Using the unnamed code with PBE+D3(BJ), we computed the band gap, energy above the bulk and mean nearest-neighbour distance of 9 sheets that contain bromine. The table summarizes the results.

```
crystal,form,band gap (eV),energy above the bulk (J/m²),mean nearest-neighbour distance (Å)
MoPBr,single layer,0.29,1.0,2.509
TaAsBr,single layer,0.00,0.6,2.610
In2Bi2As3Br3,2 layers,0.00,0.5,2.742
AuBr,5 layers,1.55,0.3,2.487
CuBr2,4 layers,0.00,0.3,2.415
Ti4BrN4Cl3,2 layers,0.39,0.3,2.160
Nb2SeS3Br4,single layer,1.37,0.3,2.430
HfBrN,2 layers,2.12,0.3,2.333
Sc2Br3F3,2 layers,2.33,0.2,2.284
```

As the energy above the bulk rises, the mean nearest-neighbour distance mostly rises too, though not in every case. Compare MoPBr and In2Bi2As3Br3: MoPBr has the higher energy above the bulk, 1.0 J/m² against 0.5 J/m², yet its mean nearest-neighbour distance of 2.509 Å is smaller than the 2.742 Å found for In2Bi2As3Br3. Of all entries, In2Bi2As3Br3 has the largest mean nearest-neighbour distance, at 2.742 Å, and Ti4BrN4Cl3 the smallest, at 2.160 Å.